Calculated volume per atom, density and density of states near the Fermi level of crystals of space group R-3m

This table holds 14 crystals of space group R-3m. Each row gives the volume per atom, density and density of states near the Fermi level, calculated with PBEsol in SIESTA.

| crystal | volume per atom (Å³) | density (g/cm³) | DOS within 0.2 eV of the Fermi level (states/eV per atom) |
|---|---|---|---|
| Li3In2 | 18.641 | 4.5 | 0.21 |
| Zr2CN | 12.360 | 7.0 | 0.26 |
| Hf3TiN4 | 10.960 | 12.1 | 0.31 |
| MgZrBi2 | 27.221 | 8.1 | 0.42 |
| Mg2Ni3B | 11.487 | 5.7 | 0.47 |
| In2SbP | 24.240 | 6.5 | 0.47 |
| Ni3Au3Sn2 | 15.822 | 13.2 | 0.47 |
| Mg2Ni3P | 12.552 | 5.6 | 0.50 |
| HfSnS4 | 21.403 | 5.5 | 0.51 |
| ZrMoN2 | 10.867 | 8.2 | 0.54 |
| SnBi3 | 32.130 | 9.6 | 0.55 |
| GaCuTe2 | 22.459 | 7.2 | 0.59 |
| Cr3Co2O5 | 9.414 | 6.2 | 0.94 |
| Ni3Pt | 11.882 | 13.0 | 1.60 |

The density neither rises nor falls in any clear way with the density of states near the Fermi level here. The density of Ni3Au3Sn2 is 13.2 g/cm³. This is the highest value here. The lowest value belongs to Li3In2, at 4.5 g/cm³.